We calculated the minimum direct gap and effective electron mass of 7 crystals that contain oxygen. The method was r2SCAN+rVV10. The program was VASP. The results are collected in the table below. The structures used here were not relaxed with the same method. They were relaxed beforehand with PBEsol.

```
crystal             minimum direct gap (eV)  electron mass (mₑ)
ZrSi3O8 (C2)                            5.7                0.65
YAlO3 (R32)                             5.0                0.53
LuTaO4 (I4_1/amd)                       4.9                0.58
SnSiO4 (P2_12_12)                       3.3                0.29
ScInO3 (P6_3/mmc)                       2.9                0.31
ZrSnPb2O6 (P4/mmm)                      2.9                0.29
Ba2HfPbO6 (P4/mmm)                      1.2                0.21
```

Which crystal has the largest minimum direct gap? The answer is ZrSi3O8, with 5.7 eV. The smallest minimum direct gap is found for Ba2HfPbO6, with 1.2 eV. A pattern appears when we sort by minimum direct gap. As the minimum direct gap becomes larger, the effective electron mass mostly becomes larger. Some crystals may break the pattern. The trend has exceptions, and SnSiO4 and ScInO3 are one example. SnSiO4 has a larger minimum direct gap than ScInO3 (3.3 eV versus 2.9 eV). Still, the effective electron mass of SnSiO4 is smaller (0.29 mₑ versus 0.31 mₑ).